Calculations with PBE, carried out in GPAW 26.7.0, provide the effective electron mass and minimum direct gap of the 12 crystals that contain aluminium listed below. The geometries were taken from an earlier relaxation with PBEsol. The values of mean atomic mass were taken from the formulas and are not outputs of the calculations.

| crystal | electron mass (mₑ) | minimum direct gap (eV) | mean atomic mass (u) |
|---|---|---|---|
| ScAlO3 (C2/m) | 1.36 | 4.446 | 24 |
| LaYAl2O6 (R32) | 1.31 | 4.634 | 38 |
| Sc2AlGaO6 (Cm) | 0.60 | 2.902 | 28 |
| AlInCu2O4 (C2/m) | 0.53 | 1.234 | 42 |
| AlGaIn2O6 (Imm2) | 0.40 | 2.207 | 42 |
| Al3Ga2InP6 (Cm) | 0.35 | 1.730 | 43 |
| Al3SbAs2 (Imm2) | 0.33 | 1.090 | 59 |
| Al2GaInO6 (Cm) | 0.29 | 2.799 | 33 |
| AlInO3 (I4/mcm) | 0.22 | 0.913 | 38 |
| AlGa2N3 (Cc) | 0.22 | 2.604 | 35 |
| Al2Ga2Bi2Se9 (Pbam) | 0.15 | 0.536 | 88 |
| LiAlPF (P6_3mc) | 0.14 | 1.699 | 21 |

- In general, crystals with a larger minimum direct gap also have a larger effective electron mass, although the relation is not strict.
- One exception is Al2GaInO6, compared with AlInCu2O4. Although the minimum direct gap of Al2GaInO6 is larger (2.799 eV against 1.234 eV), its effective electron mass (0.29 mₑ) is smaller than that of AlInCu2O4 (0.53 mₑ).
- Of the crystals in the table, ScAlO3 has the largest effective electron mass, at 1.36 mₑ, and LiAlPF has the smallest, at 0.14 mₑ.
- Separating the 7 crystals that contain oxygen from the rest gives mean effective electron masses of 0.67 mₑ and 0.24 mₑ, respectively.

The calculations say nothing about whether these crystals can be made, and some of them have so far existed only on paper.